Calculations with PBE in CP2K 2026.2 gave the density and volume per atom listed here for 14 crystals that contain tantalum. Unlike the other columns, the mean atomic mass follows directly from each formula.

```
crystal,structure,density (g/cm³),mean atomic mass (u),volume per atom (Å³)
MgTa,CsCl type,9.10,102.6,18.735
Ta4Ge3,R3m,12.85,134.5,17.380
TaWMo2,Heusler,14.19,139.2,16.291
Ta4AsP3,Cm,11.38,111.5,16.270
TaNbW6Si6Ge2,Fmm2,11.41,105.7,15.374
TaBiO4,Cmmm,8.64,75.7,14.545
TaAlCu2,P4mm,9.73,83.8,14.296
Y3TaO7,C222_1,6.24,50.9,13.529
Y3TaO7,Cmme,6.45,50.9,13.103
TaSN,P4/nmm,9.81,75.7,12.812
LuTaO4,C2/c,9.62,70.0,12.078
Ta5AlC6,Pmmm,12.76,83.6,10.886
TaW4C5,P-6m2,15.28,97.6,10.608
Ta3WN4,P2/m,15.32,97.8,10.602
```

Where the mean atomic mass is higher, the density is mostly higher too. MgTa departs from this pattern relative to Ta5AlC6. Its mean atomic mass is higher, 102.6 u against 83.6 u, while its density is lower, 9.10 g/cm³ against 12.76 g/cm³. The volume per atom of MgTa is 18.735 Å³, against 10.886 Å³ for Ta5AlC6. This explains why MgTa is the less dense crystal despite its heavier atoms, since density is mean atomic mass over volume per atom.